Crystals of space group Cmmm, calculated mean nearest-neighbour distance and density

Calculated mean nearest-neighbour distance and density for 9 crystals of space group Cmmm. Method PBEsol, program unnamed.

| crystal | mean nearest-neighbour distance (Å) | density (g/cm³) |
|---|---|---|
| TaVO5 | 1.83 | 4.327 |
| AlWS4 | 2.34 | 5.050 |
| V3RuO8 | 1.90 | 5.452 |
| Al5Co2Ni3 | 2.45 | 6.171 |
| Sb4TeSO4 | 2.44 | 6.912 |
| Nb3WO8 | 2.00 | 7.121 |
| CoIr2Sn3 | 2.65 | 11.906 |
| IrW | 2.67 | 20.983 |
| Pt7Ir | 2.74 | 21.686 |

- Where the density is higher, the mean nearest-neighbour distance is mostly larger too.
- Counterexample: density of Nb3WO8 is higher than that of Al5Co2Ni3 (7.121 g/cm³, 6.171 g/cm³), yet the mean nearest-neighbour distance of Nb3WO8 is smaller (2.00 Å, 2.45 Å).
- Averaged over the 3 crystals that contain iridium, the density is 18.192 g/cm³. Over the rest it is 5.839 g/cm³.
- Range of density: from 4.327 g/cm³ for TaVO5 to 21.686 g/cm³ for Pt7Ir.